For 15 crystals that contain bismuth, we calculated the band gaps with HSE06+D3(BJ), using VASP, and the results are collected in the table below. Before these calculations, the structures had been relaxed with r2SCAN. The mean atomic mass in the table is not a calculated result, but follows directly from the chemical formula.

| crystal | structure | mean atomic mass (u) | band gap (eV) |
|---|---|---|---|
| Cs3Bi | Fm-3m | 152 | 0.79 |
| BiSeI | Pnma | 138 | 2.24 |
| Si3Bi4 | P-43m | 131 | 0.40 |
| Bi2SeSI2 | Pmc2_1 | 130 | 2.27 |
| Bi4SeS3I4 | Pm | 127 | 2.41 |
| BiSI | Pnma | 123 | 2.58 |
| Rb3Bi | Fm-3m | 116 | 0.56 |
| Cu3Bi | Fm-3m | 100 | 0.00 |
| Al2InBiAs2 | P3m1 | 88 | 0.00 |
| Li2AgBi | F-43m | 83 | 0.00 |
| K3Bi | Fm-3m | 82 | 0.68 |
| Al2GaBiAs2 | P3m1 | 80 | 0.00 |
| Li4Ag2BiSb | P-4m2 | 72 | 0.16 |
| Li3Bi | Fm-3m | 57 | 0.81 |
| AlBiO3 | cubic perovskite | 57 | 2.73 |

The series K3Bi 0.68 eV, Rb3Bi 0.56 eV, Cs3Bi 0.79 eV, in which a single element moves down its group, shows no monotonic change in the band gap. Sorting the crystals by band gap brings no visible order to their mean atomic mass. The mean band gap is 2.38 eV among the 4 crystals that contain iodine and 0.56 eV among the rest.